### Calculated surface energy, ionisation energy and electron affinity of films with (001) faces that contain sulfur

The following table gives calculated surface energy, ionisation energy and electron affinity for 10 films with (001) faces that contain sulfur. The calculations used PBEsol as implemented in the unnamed code.

```
crystal	crystal structure	film	surface energy (J/m²)	ionisation energy (eV)	electron affinity (eV)
CaSO4(001)	Cmcm	10.5 Å	0.4	7.156	1.591
ThS2(001)	Pnma	8.6 Å	0.7	6.715	3.878
KNa2SbS4(001)	I-42m	3.9 Å	0.2	6.230	3.841
WPbS4(001)	I4_1/a	7.8 Å	0.1	6.045	5.139
ZrS2(001)	P2_1/c	9.3 Å	0.9	5.371	4.351
BaTiS4(001)	C2/c	5.6 Å	0.3	5.087	3.647
RuS2(001)	Pa-3	5.6 Å	1.4	5.015	4.241
CaS(001)	rock salt	8.5 Å	0.5	4.837	2.478
TaInSe2S2(001)	P2_1/c	9.5 Å	0.1	4.750	4.663
PbS(001)	rock salt	5.9 Å	0.2	4.431	2.898
```

The surface energy does not follow the electron affinity in any evident manner here.